For 7 single layers I calculated the electron affinity, ionisation energy and band gap with PBE+D3, using Quantum ESPRESSO 7.5. The results are in the table. The geometries came from an earlier relaxation with PBE.

```
crystal,electron affinity (eV),ionisation energy (eV),band gap (eV)
SrBi2O4,1.95,4.737,2.790
Bi2SeS2,3.83,5.110,1.285
BiSbSe3,5.00,5.635,0.637
As2SeS2,3.72,5.705,1.982
MgSbS3,4.87,6.362,1.488
ZnCdBr4,3.87,7.146,3.278
ZnHgCl4,5.02,7.435,2.419
```

There was a general tendency for a higher ionisation energy to go with a larger electron affinity. This did not hold for ZnCdBr4 compared with BiSbSe3. With a higher ionisation energy of 7.146 eV against 5.635 eV, ZnCdBr4 still had a smaller electron affinity, 3.87 eV against 5.00 eV. ZnHgCl4 had the largest electron affinity in the table (5.02 eV), and SrBi2O4 had the smallest electron affinity (1.95 eV).